**Results for crystals that contain rhodium: volume per atom and maximum atomic spin moment**

The following 15 crystals that contain rhodium are shown with volume per atom and maximum atomic spin moment. The calculations used PBE and were run in VASP. The mean atomic mass was not calculated with the other values. It is taken from the formula. Densities from PBE are usually slightly too low. This is because its volumes are slightly larger than measured.

```
crystal       structure  volume per atom (Å³)  max. spin moment of an atom (μB)  mean atomic mass (u)
In2Fe2Rh2Pb3       Fmmm                 20.59                               2.5                 129.9
SrV2Rh2            Fddd                 20.40                               0.9                  79.1
Y4Fe3Rh6Si5        R-3m                 15.85                               1.0                  71.2
Fe2Rh8As3P2        R-3m                 14.80                               1.6                  81.4
Mn11Rh3Ir         Fm-3m                 14.61                               3.4                  73.7
V2GaPd2Rh         P-3m1                 14.61                               0.8                  81.2
La2Ni2Rh3B4        Fmmm                 13.84                               0.0                  67.9
MnCoRh6           P-6m2                 13.60                               3.0                  91.4
Sc2CrRh5B2       P4/mbm                 13.43                               2.6                  67.8
MnNiRhGe          F-43m                 13.25                               3.5                  72.3
CoRh               C2/m                 12.67                               1.7                  80.9
Fe2NiRh          P4/mmm                 12.54                               3.2                  68.3
Zn5Co2Rh5C3        Pmma                 11.91                               0.0                  66.4
Co8RhRu            P3m1                 11.60                               1.7                  67.5
Cr2RhB2            Pnnm                  9.65                               0.0                  45.7
```

Crystals with a higher mean atomic mass mostly have a larger volume per atom too. This does not hold for MnCoRh6 and Y4Fe3Rh6Si5. MnCoRh6 has the higher mean atomic mass of the two, 91.4 u against 71.2 u. Its volume per atom of 13.60 Å³ is smaller than the 15.85 Å³ of Y4Fe3Rh6Si5.